## Comparing Debye temperature and isotopically pure lattice thermal conductivity at 300 K across crystals of space group Imm2

We used UPET with PET-OMat-S to calculate the Debye temperature and isotopically pure lattice thermal conductivity at 300 K of 8 crystals of space group Imm2. The table shows what came out.

```
crystal,elastic Debye temperature (K),"lattice thermal conductivity at 300 K, single isotopes (W/(m K))"
BeHg2S3,231,1.44
Cd3TeSeS,183,4.30
AlGa2AsP2,405,35.26
Ga2Se2S,242,7.63
AlGa2Sb2As,278,20.81
Al3Sb2P,332,30.16
CdHg2S3,185,1.28
Ga2InP3,361,41.31
```

The Debye temperature ranges from 183 K for Cd3TeSeS up to 405 K for AlGa2AsP2. Most of the time, the crystals whose isotopically pure lattice thermal conductivity at 300 K is higher are also the ones whose Debye temperature is higher. This does not hold for Cd3TeSeS and BeHg2S3, though: the isotopically pure lattice thermal conductivity at 300 K of Cd3TeSeS is higher (4.30 W/(m K) compared with 1.44 W/(m K)), yet its Debye temperature is lower than that of BeHg2S3 (183 K compared with 231 K). The 3 crystals that contain phosphorus have a mean Debye temperature of 366 K, compared with 224 K for the others.